Calculated minimum direct gap and effective hole mass of crystals of two elements

Each row of the table belongs to one of 7 crystals of two elements and gives minimum direct gap and effective hole mass, calculated with r2SCAN in GPAW. All structures come from an earlier relaxation with PBE+D3(BJ), a different method.

```
crystal  structure  minimum direct gap (eV)  hole mass (mₑ)
InTe           R3m                     0.60             0.2
MoS2      P6_3/mmc                     1.81             0.7
CuI           P3m1                     2.05             0.7
WSe2      P6_3/mmc                     1.69             0.8
MoSe2     P6_3/mmc                     1.55             0.9
HgTe        P3_221                     0.83             1.0
HgS         P3_221                     1.64             1.0
```

The effective hole mass does not follow the minimum direct gap in any clear way across these crystals.